The table below lists the bulk modulus and Young's modulus of 16 crystals that contain nickel, calculated with SevenNet-l3i5 in SevenNet.

```
crystal       structure  bulk modulus (GPa)  Young's modulus (GPa)
CoNi3Ge8         P4/mmm                 101                     42
NiAg2Sn          Pmn2_1                 104                     55
CoNiIrSi6          Imm2                 154                     66
Ni2NCl             P4_2                 105                     69
NiPd5Ge3           Amm2                 152                     83
Al3Ga3Ni2Pt2         Pm                 132                    103
NiF2             rutile                 118                    108
VNi3N             Pm-3m                 239                    121
CoNiSiGe         Pmc2_1                 167                    121
Zr4Ni7Ge6         Im-3m                 155                    158
CoNiPd2              Cm                 182                    160
FeCoNi             P2/m                 159                    177
Fe3Ni5B4             Pm                 214                    229
CoNiB2           Pmn2_1                 291                    236
Ni2Ir3             C2/m                 255                    255
FeCo2Ni           P-6m2                 431                    294
```

As a rule, the higher the Young's modulus, the higher the bulk modulus, though not without exceptions. VNi3N and FeCoNi break the rule: FeCoNi has a higher Young's modulus (177 GPa against 121 GPa) and still a lower bulk modulus (159 GPa against 239 GPa).